The table below lists the formation energy, volume per atom and density of 9 crystals of three elements, calculated with PBE in GPAW 26.7.0. The mean atomic mass is not a calculated result but follows directly from the chemical formula.

```
crystal	structure	formation energy (eV/atom)	volume per atom (Å³)	mean atomic mass (u)	density (g/cm³)
Fe2Pd9Pt	P4/mmm	-0.0833	14.94	105	11.71
HfNiGe	half-Heusler	-0.7427	16.83	103	10.19
Li2In3Ag3	Cm	-0.1937	19.20	85	7.37
Ta2NbC3	P-3m1	-0.6536	11.22	82	12.11
V6PdPt	P4/mmm	-0.1654	13.97	76	9.02
TaNb5P6	Imm2	-1.0362	15.96	69	7.21
Si3Ge5Sn2	P3m1	0.0923	25.03	68	4.54
Sc3InC	Pm-3m	-0.7196	18.80	52	4.62
SiGe2P4	P2_1/m	0.1805	23.45	42	3.01
```

Across the table, the density is usually lower where the volume per atom is larger. Against this tendency, the density of Fe2Pd9Pt is higher than that of V6PdPt, 11.71 g/cm³ as opposed to 9.02 g/cm³, even though Fe2Pd9Pt has the larger volume per atom of the two (14.94 Å³ as opposed to 13.97 Å³). Despite occupying more volume per atom, Fe2Pd9Pt is denser than V6PdPt. Its mean atomic mass of 105 u, compared with 76 u for V6PdPt, accounts for this, since density is mean atomic mass over volume per atom. The largest volume per atom belongs to Si3Ge5Sn2 (25.03 Å³), the smallest to Ta2NbC3 (11.22 Å³). Averaged over the 3 crystals that contain germanium, the volume per atom is 21.77 Å³. The remaining crystals give a mean of 15.68 Å³.